The table below lists the density of states near the Fermi level and volume per atom of 18 crystals that contain tin, all calculated with PBEsol in VASP.

| crystal | DOS within 0.2 eV of the Fermi level (states/eV per atom) | volume per atom (Å³) |
|---|---|---|
| Mn6GaSnC2 (P4/mmm) | 0.8 | 11.002 |
| NiCuAgSn (Pmn2_1) | 0.4 | 14.816 |
| CoNiSn2 (P-3m1) | 0.6 | 16.597 |
| NiCuSn2 (P-6m2) | 0.4 | 17.453 |
| CuAg5Sn2 (Pm) | 0.3 | 17.483 |
| Ag3Sn (Pmmn) | 0.3 | 18.158 |
| LiMgAgSn (F-43m) | 0.2 | 18.304 |
| MgZnSn (half-Heusler) | 0.2 | 21.427 |
| SrTiSi2Sn2 (Amm2) | 0.7 | 22.240 |
| LaPdSn (P-62m) | 0.3 | 23.176 |
| InCuSnBi (P3m1) | 0.5 | 24.526 |
| In3Sn (Pmmn) | 0.5 | 25.855 |
| In3Sn2 (Fmmm) | 0.5 | 25.964 |
| Si3Sn2Pb3 (R3m) | 0.4 | 27.641 |
| SiGeSn2 (P3m1) | 0.1 | 27.660 |
| ThSn (CsCl type) | 1.6 | 27.999 |
| SnP (zinc blende) | 1.0 | 28.637 |
| SiSn3 (P3m1) | 0.1 | 30.725 |

At 30.725 Å³, the volume per atom of SiSn3 is largest among these crystals, and at 11.002 Å³, that of Mn6GaSnC2 is smallest. Comparing the density of states near the Fermi level with the volume per atom across the table reveals no clear trend. Taking the 3 crystals that contain nickel as one group, their mean volume per atom comes to 16.289 Å³, against 23.386 Å³ for all other crystals in the table.

Whether all of these crystals can be made is not something calculations of this kind can show, and some exist only on paper.